# Comparison of surface energy and mean nearest-neighbour distance across films with (001) faces

Calculations with SevenNet-0 in SevenNet gave the surface energy and mean nearest-neighbour distance of the 15 films with (001) faces shown below.

\begin{tabular}{lrrrr}
\hline
crystal & crystal structure & film & surface energy (J/m²) & mean nearest-neighbour distance (Å) \\
\hline
Mg2Ag(001) & I4/mmm & 15.1 Å & 0.463 & 2.875 \\
RbBiO2(001) & C2/c & 10.1 Å & 0.272 & 2.284 \\
RhRu(001) & C2/m & 8.2 Å & 2.224 & 2.583 \\
FeB(001) & Pnma & 8.0 Å & 2.392 & 1.920 \\
Ta2NbSi6(001) & C222 & 19.7 Å & 1.560 & 2.568 \\
Pd(001) & Fd-3m & 4.8 Å & 1.565 & 2.583 \\
Na4IrO4(001) & I4/m & 7.1 Å & 0.369 & 2.098 \\
ZrSiO4(001) & I4\_1/a & 13.3 Å & 0.823 & 1.747 \\
TiO2(001) & I4\_1/amd & 19.4 Å & 1.030 & 1.951 \\
Cr2MoGe6(001) & C222 & 20.0 Å & 0.912 & 2.561 \\
Ta4N5(001) & I4/m & 4.3 Å & 1.350 & 2.043 \\
MnB(001) & Pnma & 8.2 Å & 2.648 & 1.955 \\
YSb(001) & rock salt & 12.2 Å & 0.525 & 3.057 \\
KMnS2(001) & C2/c & 9.7 Å & 0.434 & 2.392 \\
LiNbO3(001) & C2/c & 14.7 Å & 1.686 & 1.900 \\
\hline
\end{tabular}

The surface energy and the mean nearest-neighbour distance show no evident connection here. The highest surface energy in the table belongs to MnB(001) (2.648 J/m²), the lowest to RbBiO2(001) (0.272 J/m²).